For 11 crystals of space group P2/m that contain nitrogen, density and lattice parameter a were calculated with PET-OMAD-S in UPET and are tabulated below. Mean atomic masses are taken from the formulas rather than computed.

| crystal | density (g/cm³) | mean atomic mass (u) | a (Å) |
|---|---|---|---|
| YAl5N6 | 4.55 | 25.65 | 5.1657 |
| Sc3AlN4 | 4.31 | 27.23 | 5.3792 |
| Sc6AlInN8 | 4.95 | 32.72 | 5.4686 |
| Sc7InN8 | 4.97 | 33.85 | 5.4953 |
| YSc2InN4 | 5.91 | 43.71 | 5.6095 |
| Zr2TiN3 | 6.84 | 45.39 | 5.4503 |
| Y2AlInN4 | 6.32 | 46.96 | 5.5198 |
| HfNb2VN4 | 9.52 | 58.91 | 5.2806 |
| ZrHfTiRuN4 | 9.43 | 59.33 | 5.1845 |
| TiTa2NbN4 | 11.32 | 69.84 | 5.3089 |
| Ta6CN5 | 15.31 | 97.31 | 5.3523 |

Sorting by lattice parameter a reveals no consistent pattern in the density. YSc2InN4 has the largest lattice parameter a (5.6095 Å), YAl5N6 the smallest (5.1657 Å).